For 11 films with (110) faces, the net spin moment per atom and density of states near the Fermi level were calculated with PBE in VASP. The results are given below.

| crystal | crystal structure | film | net moment per atom (μB) | DOS within 0.2 eV of the Fermi level (states/eV per atom) |
|---|---|---|---|---|
| MnAl2Cu(110) | P4/mmm | 4.0 Å | 0.828 | 0.5 |
| FeCo(110) | – | 8 Å, Fe at the surface | 2.254 | 0.7 |
| AlFe(110) | – | 8 Å, Al at the surface | 0.702 | 0.9 |
| VAu4(110) | I4/m | 13.8 Å | 0.479 | 0.9 |
| MnGaFePt(110) | F-43m | 8.5 Å | 1.450 | 1.0 |
| Fe(110) | bcc | 16.0 Å | 2.322 | 1.1 |
| NiMoSi(110) | – | 10 Å, Mo at the surface | 0.309 | 1.1 |
| Co(110) | fcc | 5.0 Å | 1.717 | 1.2 |
| FeRu(110) | – | 8 Å, Ru at the surface | 1.365 | 1.3 |
| Ni3CuPt2(110) | – | 12 Å, Cu at the surface | 0.463 | 1.5 |
| SmCd(110) | CsCl type | 5.5 Å | 3.160 | 4.3 |

The largest and smallest values of net spin moment per atom are found for SmCd(110) (3.160 μB) and NiMoSi(110) (0.309 μB) respectively. No consistent trend links the density of states near the Fermi level to the net spin moment per atom across these crystals.